For 17 antimony-doped crystals that contain germanium, the distance to the site's neighbours and change in volume per atom were computed at the LDA level with CP2K 2026.2. The values are given in the table.

```
crystal	crystal structure	defect	mean distance to neighbours (Å)	change in volume (%)
Zr2SiGeO8	P-4m2	Sb-doped, cell of 24 atoms	1.9668	-4.523
SiGeO4	Cmmm	Sb-doped, cell of 24 atoms	2.0407	8.861
GeSn3O8	P2	Sb-doped, cell of 24 atoms	2.0550	2.396
Si7Ge3	Cm	Sb-doped, cell of 30 atoms	2.5596	1.220
Si5Ge3	Pm	Sb-doped, cell of 32 atoms	2.5672	1.310
Si6GeSn	P-42m	Sb-doped, cell of 32 atoms	2.5745	1.182
SiGe3	R3m	Sb-doped, cell of 28 atoms	2.5846	1.753
SiGe	wurtzite	Sb-doped, cell of 36 atoms	2.5967	1.701
Si3Ge7	R3m	Sb-doped, cell of 30 atoms	2.5978	1.938
Si3Ge6SnPb2	P31m	Sb-doped, cell of 36 atoms	2.6002	0.375
Ge	P6_3/mmc	Sb-doped, cell of 32 atoms	2.6071	2.601
Ge4Sn	R3m	Sb-doped, cell of 30 atoms	2.6130	0.813
Ge7Sn	P3m1	Sb-doped, cell of 32 atoms	2.6386	2.146
SiGe2Sn	I-42d	Sb-doped, cell of 32 atoms	2.6810	2.108
SiGe3Sn2	P3m1	Sb-doped, cell of 24 atoms	2.7043	2.419
GeTe	R3m	Sb-doped, cell of 32 atoms	2.8935	-1.026
GeBi2Te4	R-3m	Sb-doped, cell of 28 atoms	3.0637	1.085
```

Of the crystals listed, Sb-doped SiGeO4 had the largest change in volume per atom (8.861 %) and Sb-doped Zr2SiGeO8 the smallest (-4.523 %). Within this set of crystals, the change in volume per atom showed no clear dependence on the distance to the site's neighbours.